**Crystals of space group F-43m that contain sulfur: density and lattice parameter a**

The density and lattice parameter a below were calculated for 7 crystals of space group F-43m that contain sulfur with SevenNet-l3i5, using SevenNet 0.13.0.

| crystal | density (g/cm³) | a (Å) |
|---|---|---|
| LiTi4CuS8 | 3.357 | 10.09 |
| InBSF4 | 4.032 | 7.27 |
| AlMo4S8 | 4.684 | 9.82 |
| MoSBr | 5.362 | 10.10 |
| Au8S | 14.590 | 9.01 |
| LiZr4CuS8 | 3.932 | 10.53 |
| LiHf4CuS8 | 6.098 | 10.43 |

Lattice parameter a and density are not clearly related in these data.